### Crystals of two elements: longitudinal speed of sound, volume per atom and Debye temperature

Here we collect 9 crystals of two elements. For each one the table gives the longitudinal speed of sound, volume per atom and Debye temperature, calculated with MACE-MPA-0 using MACE 0.3.16.

| crystal | structure | longitudinal speed of sound (km/s) | volume per atom (Å³) | elastic Debye temperature (K) |
|---|---|---|---|---|
| SiSn3 | P-4m2 | 3.617 | 31.070 | 176 |
| CsZn2 | cubic Laves | 1.925 | 31.024 | 114 |
| Ge4Sn | R3m | 4.383 | 25.606 | 266 |
| MoSn2 | P6_222 | 4.157 | 19.640 | 284 |
| NbCd3 | Cu3Au type | 4.356 | 19.539 | 297 |
| Li3Hg | Cu3Au type | 2.947 | 17.686 | 204 |
| MnPt5 | Cmmm | 4.250 | 15.348 | 274 |
| RhMo | P4/mmm | 6.708 | 14.832 | 509 |
| TiSi2 | P6_222 | 8.846 | 13.916 | 725 |

On the whole, a higher longitudinal speed of sound goes with a higher Debye temperature in this table. Expect some exceptions. The tendency does not hold for Ge4Sn and MoSn2. The longitudinal speed of sound of Ge4Sn is 4.383 km/s and that of MoSn2 is 4.157 km/s, but the Debye temperature of Ge4Sn (266 K) is lower than that of MoSn2 (284 K).